Computed band gap and electron affinity across single layers

Calculations with LDA in SIESTA 5.4.2 gave the band gap and electron affinity of 11 single layers, which are listed here. The geometries used here had been relaxed with PBEsol.

| crystal | band gap (eV) | electron affinity (eV) |
|---|---|---|
| HfSn3Se4S4 | 0.31 | 6.2 |
| HfS2 | 0.93 | 6.1 |
| HfSe2 | 0.78 | 5.9 |
| Hf2Sn2Se5S3 | 0.78 | 5.5 |
| PtSnSe2S2 | 0.71 | 4.9 |
| Sb2Se3 | 0.78 | 4.6 |
| Bi2Sb2Te5S | 0.66 | 4.5 |
| Sb2S3 | 1.06 | 4.4 |
| Sb2Te3 | 0.77 | 4.2 |
| ScBiTe3 | 0.58 | 4.1 |
| Ge4Te2SeS | 0.82 | 3.5 |

In these data, the electron affinity gives no clear indication of the band gap. The 4 crystals that contain hafnium have a mean electron affinity of 5.9 eV, the others one of 4.3 eV. The electron affinity ranges from 3.5 eV for Ge4Te2SeS to 6.2 eV for HfSn3Se4S4.